For 9 crystals that contain hydrogen, the effective hole mass and band gap given here were computed with PBEsol, using SIESTA. The column of mean atomic masses is derived from the formulas and is independent of the calculations.

```
crystal        structure  hole mass (mₑ)  band gap (eV)  mean atomic mass (u)
LiH2N                I-4           3.876           3.17                     6
Li4H3BrO3         P2_1/m           3.040           4.54                    14
Na2HCl              R-3m           1.937           3.91                    21
Li4H8IBr2ClO4         Pm           1.123           4.19                    21
Na3LiH4            Pm-3m           0.965           3.40                    10
ScHF2             P4/mmm           0.631           2.86                    21
LiTeH             Pmc2_1           0.596           1.87                    45
BaLiPdH3        P6_3/mmc           0.432           1.25                    42
ScBiH6             Fm-3m           0.403           1.62                    32
```

At 3.876 mₑ, the effective hole mass of LiH2N is the largest listed, whereas that of ScBiH6, at 0.403 mₑ, is the smallest. There is a broad tendency for the band gap to follow the effective hole mass, so that a larger effective hole mass mostly comes with a larger band gap. Among the crystals that break the pattern are LiH2N and Li4H8IBr2ClO4, where a larger effective hole mass for LiH2N (3.876 mₑ against 1.123 mₑ) goes with a smaller band gap (3.17 eV against 4.19 eV).